Here are ionisation energy, electron affinity and band gap of 8 single layers. Every number comes from an HSE03 calculation in the unnamed code. Structures were not relaxed at this level but taken from a PBEsol relaxation.

\begin{tabular}{lrrr}
\hline
crystal & ionisation energy (eV) & electron affinity (eV) & band gap (eV) \\
\hline
MgMnBr4 & 7.091 & 3.0 & 4.102 \\
MgZnBr4 & 7.820 & 3.1 & 4.697 \\
MgCdBr4 & 7.815 & 3.3 & 4.527 \\
WSeS & 5.637 & 3.6 & 2.071 \\
MoSeS & 5.876 & 3.9 & 1.946 \\
MgHgBr4 & 7.530 & 4.5 & 3.032 \\
TiS2 & 6.001 & 5.6 & 0.400 \\
HfSeS & 7.084 & 5.6 & 1.435 \\
\hline
\end{tabular}

For the 4 entries that contain sulfur, the average electron affinity comes to 4.7 eV, and for the remainder to 3.5 eV. Band gap and electron affinity run against each other here: a larger band gap mostly comes with a smaller electron affinity. The tendency breaks for MgZnBr4 and MgMnBr4. Although the band gap of MgZnBr4 (4.697 eV) is larger than that of MgMnBr4 (4.102 eV), the electron affinity of MgZnBr4 (3.1 eV) is larger than that of MgMnBr4 (3.0 eV).